For 15 crystals with the rock-salt structure, the lattice parameter a and Debye temperature were calculated with CHGNet 0.3.0, using the chgnet package. The results are given in the following table.

| crystal | a (Å) | elastic Debye temperature (K) |
|---|---|---|
| ZrN | 4.6147 | 379.4 |
| TaC | 4.4847 | 297.0 |
| GaAs | 5.4342 | 154.4 |
| NaH | 4.8260 | 393.3 |
| CrN | 4.1593 | 437.6 |
| HfN | 4.5324 | 269.8 |
| LaN | 5.2965 | 289.8 |
| PbSe | 6.2176 | 79.5 |
| LaS | 5.8768 | 208.7 |
| SiGe | 5.1928 | 279.1 |
| LaBi | 6.6274 | 105.9 |
| PbTe | 6.5746 | 78.1 |
| GeTe | 6.0122 | 99.8 |
| GeSe | 5.6661 | 192.4 |
| TiN | 4.2476 | 585.5 |

A higher Debye temperature mostly goes together with a smaller lattice parameter a in this table. An exception is found in NaH and TaC: the Debye temperature of NaH is higher (393.3 K against 297.0 K), but its lattice parameter a of 4.8260 Å is larger than the 4.4847 Å of TaC.

The highest Debye temperature in the table is that of TiN, at 585.5 K, and the lowest is that of PbTe, at 78.1 K. A mean Debye temperature of 392.4 K is found for the 5 crystals that contain nitrogen, and one of 188.8 K for the others.